On the band gap, effective hole mass and volume per atom of crystals of space group C2/m

For 14 crystals of space group C2/m, the table gives the band gap, effective hole mass and volume per atom. The values come from calculations with rev-vdW-DF2, carried out in CP2K. The formula alone fixes the mean atomic mass listed in the table.

```
crystal      mean atomic mass (u)  band gap (eV)  hole mass (mₑ)  volume per atom (Å³)
Zr4Hf3SnS16                    64           0.31             0.6                22.132
HfSiGe4N8                      44           0.86             0.4                10.627
Sc2Al2InN5                     33           1.19             0.5                10.583
ZrHf3S8                        74           0.80             0.6                21.636
NaN3                           16           3.96             2.3                14.136
Zr2PtSnS8                      63           0.39             0.6                22.258
Nb2Sn3S10                      58           0.40             0.7                22.573
Sc2Al2GaN5                     28           1.06             0.5                 9.938
GeSn3O4                        62           1.68             1.5                18.286
PtSnS4                         74           0.58             0.5                21.264
SnSeS                          77           0.49             0.7                25.125
PtSn3Se8                       99           0.29             0.2                25.531
TaPb2BiO6                      90           1.80             0.5                15.435
YSc2Al2N5                      30           0.60             0.4                10.970
```

The band gap ranges from 0.29 eV for PtSn3Se8 to 3.96 eV for NaN3. As a rule, a larger band gap goes with a smaller volume per atom, though the rule need not hold for every pair. One exception is NaN3. Its band gap of 3.96 eV exceeds the 1.06 eV of Sc2Al2GaN5, but its volume per atom (14.136 Å³) is larger than that of Sc2Al2GaN5 (9.938 Å³). A mean band gap of 0.49 eV holds for the 6 crystals that contain sulfur. The rest have a mean of 1.43 eV.